### Shear moduli for a set of crystals of space group C2

Listed here are 13 crystals of space group C2 with their shear moduli, calculated with SevenNet-l3i5+D3(BJ) in SevenNet. The mean atomic mass needs no calculation. It follows from the formula.

| crystal | shear modulus (GPa) | mean atomic mass (u) |
|---|---|---|
| Si2SnO6 | 23.1 | 30.1 |
| Ge2SnO6 | 15.1 | 40.0 |
| ZnCu2SnSeS3 | 20.6 | 60.8 |
| TiGe2O6 | 15.8 | 32.1 |
| Ti2GeO6 | 12.3 | 29.4 |
| LuYTa2O8 | 72.8 | 62.8 |
| TiC3O8 | 49.8 | 17.7 |
| In3As2P | 25.1 | 87.5 |
| Sc2TaNbGe4O16 | 73.0 | 37.9 |
| Si2GePbO8 | 18.5 | 38.7 |
| YAl2Ga2InN6 | 57.5 | 40.1 |
| AuAsP2S7 | 10.8 | 50.8 |
| GeC3O8 | 66.8 | 19.7 |

The shear modulus shows no clear trend with the mean atomic mass. Of all entries, Sc2TaNbGe4O16 has the highest shear modulus (73.0 GPa). AuAsP2S7 has the lowest (10.8 GPa). Ge2SnO6 and YAl2Ga2InN6 have nearly the same mean atomic mass, 40.0 u and 40.1 u. Their shear moduli differ clearly, 15.1 GPa against 57.5 GPa. These calculations do not show whether all of these crystals can be made. Some exist only on paper.